## Crystals of space group P3m1 and their densities of states near the Fermi level

The densities of states near the Fermi level of 11 crystals of space group P3m1 were calculated with PBE in SIESTA 5.4.2, and the results are collected in the following table. Prior to these calculations, all structures were relaxed with PBEsol. Unlike the other columns, the mean atomic mass is determined by the formula alone and was not calculated.

\begin{tabular}{lrr}
\hline
crystal & DOS within 0.2 eV of the Fermi level (states/eV per atom) & mean atomic mass (u) \\
\hline
NiRu2SiGe2 & 1.0 & 72.36 \\
MgZnCu2O4 & 0.8 & 35.10 \\
Zr2TaGe2C & 0.7 & 86.78 \\
InNi3CuAg & 0.5 & 77.05 \\
AlIn5Ni3 & 0.4 & 86.35 \\
TiAl2W3C2 & 0.4 & 84.67 \\
InAuPdGe & 0.4 & 122.71 \\
TaNbMoP3 & 0.4 & 77.12 \\
TaGaGeC & 0.4 & 83.83 \\
HfTaNbC3 & 0.3 & 81.40 \\
Si3Ge2C & 0.1 & 40.25 \\
\hline
\end{tabular}

No clear relation between density of states near the Fermi level and mean atomic mass is apparent in this table. NiRu2SiGe2 and Si3Ge2C mark the two ends of the density of states near the Fermi level range, at 1.0 states/eV per atom and 0.1 states/eV per atom respectively.